## Table of defect formation energy, density of states near the Fermi level and outward shift of the neighbours for point defects in crystals that contain titanium

Calculations with PBE in the unnamed code gave the defect formation energy, density of states near the Fermi level and outward shift of the neighbours of 14 point defects in crystals that contain titanium, which are collected in this table.

\begin{tabular}{lrrrrr}
\hline
crystal & crystal structure & defect & defect formation energy (eV) & DOS within 0.4 eV of the Fermi level (states/eV per atom) & mean outward shift of neighbours (Å) \\
\hline
TiB & Pnma & Ti vacancy, cell of 31 atoms & 5.020 & 0.594 & 0.031 \\
TiNb3N4 & P-6m2 & N vacancy (next to 3 Nb and 3 Ti), cell of 31 atoms & 3.704 & 0.353 & 0.046 \\
ZrTi3Si4 & Pm & Si vacancy (site 2 of 4), cell of 31 atoms & 2.587 & 0.553 & -0.020 \\
Ti9WGe6 & Amm2 & Ti vacancy (site 1 of 4), cell of 31 atoms & 2.525 & 0.773 & -0.064 \\
Ti3CN2 & P-3m1 & N vacancy, cell of 23 atoms & 2.475 & 0.374 & 0.067 \\
Ti3Ta3Cu2Ru4 & P-3m1 & Ti vacancy (8-fold site), cell of 35 atoms & 2.382 & 0.572 & 0.023 \\
TiSi2 & Fddd & Si vacancy, −3\% biaxial strain in the (010) plane, cell of 35 atoms & 2.341 & 0.427 & -0.035 \\
TiCoSi & P-62m & Co-on-Si antisite (next to 6 Co and 3 Ti), cell of 27 atoms & 1.849 & 0.796 & -0.059 \\
Ti2AlC & P6\_3/mmc & Al-on-Ti antisite, cell of 32 atoms & 1.812 & 0.408 & 0.026 \\
Ti6AgAu & Fm-3m & Ti vacancy, cell of 31 atoms & 1.802 & 1.606 & -0.051 \\
ZrHfTi2W8 & P3m1 & W-on-Ti antisite (next to 3 Ti, 12 W and 1 Zr), cell of 36 atoms & 1.042 & 0.592 & -0.005 \\
LuTiSi & P4/nmm & Si-on-Ti antisite, cell of 24 atoms & 0.086 & 0.856 & -0.041 \\
Ti2TaVSi4 & Pmm2 & Ta-on-V antisite, cell of 32 atoms & 0.048 & 0.558 & 0.063 \\
Hf2TiCN2 & Imm2 & Hf-on-Ti antisite, cell of 30 atoms & -0.129 & 0.292 & 0.027 \\
\hline
\end{tabular}

Crystals with a larger outward shift of the neighbours mostly had a lower density of states near the Fermi level. The tendency did not hold for the Ti vacancy in TiB and the Si vacancy in TiSi2. The Ti vacancy in TiB had an outward shift of the neighbours of 0.031 Å and a density of states near the Fermi level of 0.594 states/eV per atom, while the Si vacancy in TiSi2 had -0.035 Å and 0.427 states/eV per atom, so the larger outward shift of the neighbours came with the higher density of states near the Fermi level. A further exception was found for the Ta-on-V antisite in Ti2TaVSi4 and the Al-on-Ti antisite in Ti2AlC: the Ta-on-V antisite in Ti2TaVSi4 had the larger outward shift of the neighbours (0.063 Å against 0.026 Å), yet its density of states near the Fermi level was higher than that of the Al-on-Ti antisite in Ti2AlC (0.558 states/eV per atom against 0.408 states/eV per atom).